For 8 cadmium-doped crystals, substitution energy, distance to the site's neighbours and change in volume per atom were calculated with SevenNet-l3i5+D3(BJ), using SevenNet. The results are tabulated below.

```
crystal	crystal structure	defect	substitution energy (eV)	mean distance to neighbours (Å)	change in volume (%)
GaIn3S4	P3m1	Cd-doped, cell of 32 atoms	0.7	2.599	-0.092
Al2Ga3InN6	P3m1	Cd-doped, cell of 48 atoms	3.1	2.171	1.525
Ga2In2Se3S	P3m1	Cd-doped, cell of 32 atoms	0.6	2.676	1.603
SrCO3	R-3c	Cd-doped, cell of 40 atoms	4.8	2.374	-2.719
InGaZnO4	R3m	Cd-doped, cell of 28 atoms	3.6	2.174	3.547
Sc2Ga2InN5	R3m	Cd-doped, cell of 40 atoms	1.8	2.312	1.397
InSe	R3m	Cd-doped, cell of 28 atoms	0.4	2.712	0.341
GaAlN2	R3m	Cd-doped, cell of 28 atoms	5.2	2.211	3.467
```

A larger distance to the site's neighbours generally goes with a lower substitution energy, though not in every case. The tendency does not hold for Cd-doped SrCO3 and Cd-doped Al2Ga3InN6. Despite a larger distance to the site's neighbours (2.374 Å against 2.171 Å), Cd-doped SrCO3 has a higher substitution energy, 4.8 eV against 3.1 eV. Of all entries, Cd-doped GaAlN2 shows the highest substitution energy (5.2 eV) and Cd-doped InSe the lowest (0.4 eV).

The defects are treated as neutral, with energies for atom exchange against the pure elements.